Crystals that contain scandium: band gaps

This brief covers 9 crystals that contain scandium. The band gaps in the table come from my rVV10 calculations in Quantum ESPRESSO 7.5. The crystal structures were relaxed beforehand with PBE+D3(BJ). I took the mean atomic mass from the formula, not from the calculations.

```
crystal,mean atomic mass (u),band gap (eV)
ScBiTe2S (R3m),108,0.3
ScBiTeSe2 (R3m),108,0.7
ScNbTe2Se2 (Pmn2_1),92,0.0
LuScCl6 (R3),54,3.8
YScCl6 (R3),43,3.8
ScGaCl6 (R3),41,3.1
ScCl3 (R-3),38,3.6
ScAlCl6 (R3),36,3.7
ScB3N4 (P-6m2),17,0.0
```

I find no clear link between the mean atomic mass and the band gap for these crystals. Mean band gap: 3.6 eV for the 5 crystals that contain chlorine, 0.2 eV for all others.